## A table of volume per atom and density for crystals that contain iridium

All of the numbers in the following table come from calculations with LDA, run in VASP 6.6.1. They give the volume per atom and density of 14 crystals that contain iridium.

```
crystal	structure	volume per atom (Å³)	density (g/cm³)
IrOs	Imma	13.8	22.94
Pt3Ir	Cu3Au type	14.6	22.14
HfIr3	Cu3Au type	14.9	21.10
RhIr3	Cu3Au type	13.8	20.49
Nb3Ir5	R-3m	14.9	17.27
IrMo	Pmma	14.4	16.65
IrP	rock salt	14.4	12.90
SrIrO3	cubic perovskite	12.1	9.00
Ba2IrO4	I4/mmm	14.8	8.50
LaIrSi3	I4mm	17.5	7.88
SrIrTe3	cubic perovskite	29.0	7.58
Al3Ir	P6_3/mmc	15.0	7.58
SrIrSe3	cubic perovskite	23.7	7.24
SrIrS3	cubic perovskite	20.4	6.14
```

If we sort the table by volume per atom, SrIrTe3 comes out on top with 29.0 Å³, and SrIrO3 sits at the bottom with 12.1 Å³. As a rule of thumb for this table, a larger volume per atom mostly comes with a lower density, even if not every pair of crystals follows it.

We should not expect the rule to hold for every pair. For Pt3Ir and SrIrO3, the volume per atom values are 14.6 Å³ and 12.1 Å³, so Pt3Ir has the larger one, but the density values are 22.14 g/cm³ and 9.00 g/cm³, and the density of Pt3Ir is higher. Why is Pt3Ir denser than SrIrO3 even though each of its atoms occupies more space? Density is the mean atomic mass divided by the volume per atom, and the mean atomic mass of Pt3Ir is 194.4 u, against 65.6 u for SrIrO3. The heavier atoms account for the higher density. The series SrIrO3 12.1 Å³, SrIrS3 20.4 Å³, SrIrSe3 23.7 Å³, SrIrTe3 29.0 Å³ replaces one element by the next one down its group, and the volume per atom increases with each replacement. Averaged over the 4 crystals that contain strontium, the volume per atom is 21.3 Å³. For all the other crystals, the average is 14.8 Å³. It is common for LDA to give slightly smaller volumes than measured, which in turn makes the densities slightly too high.